Shown below are 8 crystals of space group Cmmm with their formation energy, density and mean nearest-neighbour distance. All values were calculated with PBEsol using VASP.

```
crystal    formation energy (eV/atom)  density (g/cm³)  mean nearest-neighbour distance (Å)
SnC3O8                           0.08            4.271                               1.5706
ZrCoH2                          -0.40            7.455                               1.9399
TiSeO4                          -1.81            4.835                               1.9739
Ti8CN3                          -1.30            4.943                               2.0628
Sr4TiRuO8                       -2.70            5.527                               2.0974
MnZn6                            0.06            7.293                               2.5817
Hg2SnPbS4                       -0.28            7.960                               2.7868
Hg2SnPb                          0.00           11.582                               3.1604
```

There is a tendency for a larger mean nearest-neighbour distance to go with a higher density. Ti8CN3 and ZrCoH2 go against this tendency. The mean nearest-neighbour distance of Ti8CN3 is larger (2.0628 Å against 1.9399 Å), while its density is lower: 4.943 g/cm³ against 7.455 g/cm³.